Crystals of three elements: minimum direct gap, mean nearest-neighbour distance and density

I ran PBEsol calculations in VASP for 14 crystals of three elements. The table gives their minimum direct gap, mean nearest-neighbour distance and density. The mean atomic mass was not calculated. It is read off from the formula of each crystal.

| crystal | structure | minimum direct gap (eV) | mean nearest-neighbour distance (Å) | density (g/cm³) | mean atomic mass (u) |
|---|---|---|---|---|---|
| KH2N | I-4 | 1.9 | 1.47 | 1.191 | 13.8 |
| Ti3GeO8 | P3 | 3.6 | 1.78 | 2.058 | 28.7 |
| ZrSiO4 | P-6m2 | 5.0 | 1.70 | 2.171 | 30.6 |
| B5As2P3 | C2 | 2.0 | 1.98 | 3.996 | 29.7 |
| ScAlN2 | Pm | 0.6 | 2.09 | 4.239 | 25.0 |
| ScCuSe2 | R-3m | 1.4 | 2.34 | 4.543 | 66.6 |
| Al2In3As5 | I-4m2 | 0.3 | 2.55 | 4.942 | 77.3 |
| Sr2ZrO4 | I4/mmm | 3.3 | 2.16 | 5.129 | 47.2 |
| SrHfS3 | P3m1 | 1.6 | 2.61 | 5.307 | 72.5 |
| ZnBeTe2 | P3m1 | 1.8 | 2.49 | 5.477 | 82.4 |
| BeSnO2 | I-42d | 0.8 | 1.86 | 5.861 | 39.9 |
| SiPb2Se4 | P2_1/c | 1.5 | 2.47 | 6.453 | 108.3 |
| TaAu3S4 | P-43m | 1.0 | 2.40 | 7.422 | 112.5 |
| TlAgI2 | P4/mmm | 1.2 | 3.35 | 7.784 | 141.5 |

The largest mean nearest-neighbour distance belongs to TlAgI2, with 3.35 Å. The smallest belongs to KH2N, with 1.47 Å. Crystals with a larger mean nearest-neighbour distance mostly have a higher mean atomic mass as well. It is a tendency, not a strict rule. SrHfS3 and TaAu3S4 go against this. SrHfS3 has the larger mean nearest-neighbour distance, 2.61 Å against 2.40 Å. Yet its mean atomic mass is lower, 72.5 u against 112.5 u.